The table lists the maximum zone-centre phonon frequency without LO shift, bulk modulus and Poisson's ratio of 13 crystals that contain sulfur, calculated with PBEsol in GPAW 26.7.0.

```
crystal            max. phonon at Γ, no LO shift (cm⁻¹)  bulk modulus (GPa)  Poisson's ratio
CdPbS2 (P4/mmm)                                   192.0                  68             0.30
HgS (wurtzite)                                    284.9                  60             0.38
Rb4SnS4 (P-43m)                                   325.9                  17             0.29
TiSnS4 (I-4)                                      421.7                  16             0.23
GeS (R3m)                                         149.1                  55             0.20
Zn2TeS (P3m1)                                     298.9                  61             0.31
Mg2InCuS4 (I-42m)                                 354.4                  66             0.36
Zn2HgTe2S (P3m1)                                  264.7                  51             0.34
MgZn2HgS4 (P3m1)                                  381.4                  67             0.35
Au2S (Pn-3m)                                      408.0                  79             0.48
Cd3HgTe3S (Pm)                                    262.3                  45             0.36
Cd2TeS (P3m1)                                     259.6                  49             0.37
MgZnHgS3 (P3m1)                                   361.4                  64             0.36
```

No clear link between maximum zone-centre phonon frequency without LO shift and Poisson's ratio is visible here. For the 3 crystals that contain cadmium, the maximum zone-centre phonon frequency without LO shift averages 238.0 cm⁻¹. For the remaining crystals it averages 325.0 cm⁻¹.